All values in the table are calculated results: the formation energy, mean nearest-neighbour distance and Young's modulus of 15 crystals of space group F-43m that contain aluminium, obtained with SevenNet-0 in SevenNet.

| crystal | formation energy (eV/atom) | mean nearest-neighbour distance (Å) | Young's modulus (GPa) |
|---|---|---|---|
| MgAl4CuO8 | -2.67 | 1.937 | 191 |
| MgZnAl4O8 | -2.84 | 1.939 | 229 |
| Al4CdCuO8 | -2.38 | 1.956 | 146 |
| MgAl4CdO8 | -2.72 | 1.958 | 179 |
| CaLaTiAlO6 | -3.23 | 2.065 | 254 |
| V4AlSe8 | -0.79 | 2.432 | 70 |
| VMnAlCo | -0.39 | 2.509 | 73 |
| AlCu2Ru | -0.15 | 2.555 | 92 |
| TaMnAlCo | -0.43 | 2.588 | 150 |
| NbMnAlCo | -0.39 | 2.591 | 156 |
| AlCu2Mo | 0.03 | 2.599 | 54 |
| TaMnAlRu | -0.55 | 2.643 | 156 |
| ZrMnAlCo | -0.40 | 2.650 | 82 |
| V4AlTe8 | -0.37 | 2.670 | 33 |
| LaScAl4 | -0.49 | 2.941 | 66 |

Most of the time, the crystals whose formation energy is higher are the ones whose Young's modulus is lower. One case that goes against this is NbMnAlCo compared with V4AlSe8. With a formation energy of -0.39 eV/atom against -0.79 eV/atom, NbMnAlCo has the higher formation energy, but its Young's modulus of 156 GPa is higher than the 70 GPa of V4AlSe8. In VMnAlCo 73 GPa, NbMnAlCo 156 GPa, TaMnAlCo 150 GPa, only one element is replaced, each time by the one below it in the same group, yet the Young's modulus shows no steady trend.